For 12 crystals that contain oxygen, the minimum direct gaps were calculated with LDA, using Quantum ESPRESSO. The results are collected in the table that follows. Before these calculations, the structures were relaxed with a different method, PBE+D3(BJ). The column for mean atomic mass stands apart from the others, since it is obtained from the formula alone.

| crystal | mean atomic mass (u) | minimum direct gap (eV) |
|---|---|---|
| HfO2 (CdI2 type) | 70 | 4.8 |
| Mg4H2O5 (P-3m1) | 16 | 4.3 |
| Ta2O5 (Cmcm) | 63 | 3.2 |
| HfSb2H2O6 (P-3m1) | 47 | 2.8 |
| MgZrO3 (P4mm) | 33 | 2.8 |
| HfSnO4 (P-3m1) | 60 | 2.3 |
| V2O5 (Cmcm) | 26 | 2.2 |
| ZnO (rock salt) | 41 | 2.2 |
| MgSnO2 (P4mm) | 44 | 1.9 |
| PtO2 (CdI2 type) | 76 | 1.8 |
| CaMg2HgO4 (R3m) | 44 | 1.4 |
| ZnO (P6_3/mmc) | 41 | 0.7 |

Knowing the minimum direct gap of one of these crystals says little about its mean atomic mass. Separating out the 3 crystals that contain hafnium gives an average minimum direct gap of 3.3 eV for this group and 2.3 eV for all others.